For 8 crystals that contain magnesium, the Young's modulus, elastic constant C11 and minimum direct gap were calculated with PBEsol+D3(BJ) using SIESTA. The results are tabulated below.

| crystal | structure | Young's modulus (GPa) | C11 (GPa) | minimum direct gap (eV) |
|---|---|---|---|---|
| MgSe | zinc blende | 41 | 62.05 | 2.8 |
| MgSe | rock salt | 123 | 155.36 | 2.8 |
| MgF2 | fluorite | 82 | 248.86 | 7.0 |
| MgO | rock salt | 334 | 335.69 | 4.7 |
| MgCdSe2 | P-4m2 | 38 | 77.10 | 1.6 |
| MgS | rock salt | 148 | 180.84 | 4.0 |
| MgCdS2 | P-4m2 | 45 | 90.79 | 2.2 |
| Ca2MgO3 | P-3m1 | 223 | 242.68 | 4.5 |

Across the table, the minimum direct gap ranged from 1.6 eV for MgCdSe2 to 7.0 eV for MgF2. Crystals with a higher elastic constant C11 mostly had a larger minimum direct gap as well.

Against this, MgCdS2 had a higher elastic constant C11 than MgSe (zinc blende) (90.79 GPa and 62.05 GPa), while its minimum direct gap was smaller (2.2 eV and 2.8 eV). Down one group of the periodic table, the minimum direct gap fell steadily: MgO 4.7 eV, MgS 4.0 eV, MgSe (rock salt) 2.8 eV.